In what follows, 8 crystals of space group P-1 are compared by their density, effective hole mass, band gap and formation energy, all calculated with PBEsol in VASP 6.6.1.

| crystal | density (g/cm³) | hole mass (mₑ) | band gap (eV) | formation energy (eV/atom) |
|---|---|---|---|---|
| ZrHfGe2O8 | 6.88 | 1.847 | 2.59 | −2.60 |
| HfSi2GeO8 | 6.49 | 1.550 | 2.72 | −2.67 |
| VCdBiO6 | 6.47 | 1.492 | 0.79 | −1.49 |
| SiGeSn2O8 | 6.27 | 1.413 | 1.53 | −1.98 |
| Zr2HfTiO8 | 6.18 | 2.178 | 2.49 | −3.42 |
| V2GaBiO8 | 6.14 | 1.480 | 1.70 | −2.07 |
| ZrSi2GeO8 | 5.15 | 1.607 | 2.53 | −2.62 |
| TiSi2GeO8 | 4.76 | 1.464 | 1.70 | −2.60 |

With 2.178 mₑ, Zr2HfTiO8 has the largest effective hole mass in the table, and SiGeSn2O8 has the smallest, at 1.413 mₑ. As a rule, the effective hole mass tends to be smaller where the formation energy is higher. An exception appears with ZrHfGe2O8 and HfSi2GeO8. Although ZrHfGe2O8 has the higher formation energy (−2.60 eV/atom against −2.67 eV/atom), its effective hole mass of 1.847 mₑ is larger than the 1.550 mₑ of HfSi2GeO8. Another counterexample involves VCdBiO6 and TiSi2GeO8. The formation energy of VCdBiO6 is higher, at −1.49 eV/atom against −2.60 eV/atom for TiSi2GeO8, whereas its effective hole mass, 1.492 mₑ, is larger than that of TiSi2GeO8, 1.464 mₑ. Going down the group in the series TiSi2GeO8 1.464 mₑ, ZrSi2GeO8 1.607 mₑ, HfSi2GeO8 1.550 mₑ, the effective hole mass rises at some steps and falls at others.